# Lattice parameter a, formation energy and density: calculated values for crystals of space group R-3c that contain aluminium

The table lists the lattice parameter a, formation energy and density of 6 crystals of space group R-3c that contain aluminium, calculated with PET-MAD-S 1.6 in UPET. The mean atomic mass is not a calculated result. It follows directly from the chemical formula.

| crystal | a (Å) | formation energy (eV/atom) | mean atomic mass (u) | density (g/cm³) |
|---|---|---|---|---|
| AlH3 | 4.48 | -0.03 | 7.50 | 1.5 |
| AlGaSe3 | 6.51 | -0.64 | 66.72 | 5.0 |
| LaAlSe3 | 7.12 | -1.57 | 80.56 | 5.6 |
| YAlSe3 | 7.04 | -1.39 | 70.56 | 5.1 |
| VAl5 | 4.88 | -0.16 | 30.98 | 3.4 |
| AlBiSe3 | 7.10 | -0.47 | 94.58 | 6.6 |

Sorted by lattice parameter a, the crystals fall roughly into the same order by mean atomic mass. A larger lattice parameter a usually comes with a higher mean atomic mass. LaAlSe3 and AlBiSe3 run against this tendency. Although the lattice parameter a of LaAlSe3 is larger, 7.12 Å as against 7.10 Å, its mean atomic mass (80.56 u) is lower than that of AlBiSe3 (94.58 u). The lattice parameter a is largest for LaAlSe3 (7.12 Å) and smallest for AlH3 (4.48 Å).